Calculated effective hole mass and mean nearest-neighbour distance of crystals of space group R3m

This table summarises the effective hole mass and mean nearest-neighbour distance of 8 crystals of space group R3m. Each value comes from an optB88-vdW calculation run in CP2K 2026.2.

```
crystal    hole mass (mₑ)  mean nearest-neighbour distance (Å)
Cd3PbS4              0.97                                2.611
MoTe2                1.32                                2.771
GeBi2Te4             0.29                                3.082
GeBiSbTe4            0.21                                3.055
Al7Sb2P5             0.31                                2.419
MoS2                 0.76                                2.433
MoSe2                0.99                                2.565
MgPbS2               0.74                                2.560
```

There is no obvious connection between the effective hole mass and the mean nearest-neighbour distance of these crystals. Averaged over the 3 crystals that contain molybdenum, the effective hole mass is 1.02 mₑ. The remaining crystals average 0.50 mₑ.